**Computed minimum direct gap and electron affinity of sheets that contain tellurium**

This memo reports minimum direct gap and electron affinity for 16 sheets that contain tellurium. All values come from LDA calculations in CP2K. A prior PBE+D3(BJ) relaxation fixes the structures used here.

| crystal | form | minimum direct gap (eV) | electron affinity (eV) |
|---|---|---|---|
| Sc2Sb2Te3S3 | single layer | 1.204 | 4.48 |
| BiSbTe2S | single layer | 1.101 | 4.54 |
| Bi4Sb2Te9 | single layer | 1.094 | 4.55 |
| Ga2In2TeS3 | single layer | 1.003 | 4.59 |
| CuTe2Cl | single layer | 0.986 | 4.37 |
| In3TeSeS | 2 layers | 0.953 | 4.77 |
| Sb2Te3 | 2 layers | 0.637 | 4.35 |
| Bi3SbTe6 | 2 layers | 0.528 | 4.67 |
| Sc4Te3Se3 | single layer | 0.494 | 5.15 |
| BiSbTe3 | 2 layers | 0.492 | 4.63 |
| Bi2Sb4Te9 | 2 layers | 0.476 | 4.61 |
| BiSb3Te6 | 2 layers | 0.457 | 4.58 |
| Bi2Sb2Te3S3 | 2 layers | 0.412 | 4.88 |
| GaSbTeSe2 | 2 layers | 0.404 | 4.87 |
| Sb4Te3S3 | 2 layers | 0.320 | 4.84 |
| BiSbTe2Se | 3 layers | 0.318 | 4.76 |

Sc2Sb2Te3S3 has the largest minimum direct gap in the table, at 1.204 eV, and BiSbTe2Se the smallest, at 0.318 eV. The electron affinity and the minimum direct gap mostly move in opposite directions across the table. One exception is In3TeSeS compared with BiSb3Te6. Its electron affinity is larger (4.77 eV against 4.58 eV), while its minimum direct gap is larger (0.953 eV against 0.457 eV). Sc4Te3Se3 also breaks the pattern. It has the larger electron affinity (5.15 eV against 4.76 eV for BiSbTe2Se), yet its minimum direct gap is larger (0.494 eV against 0.318 eV). With an electron affinity of 4.55 eV for Bi4Sb2Te9 and 4.58 eV for BiSb3Te6, the two match closely, yet their minimum direct gaps differ clearly: 1.094 eV against 0.457 eV.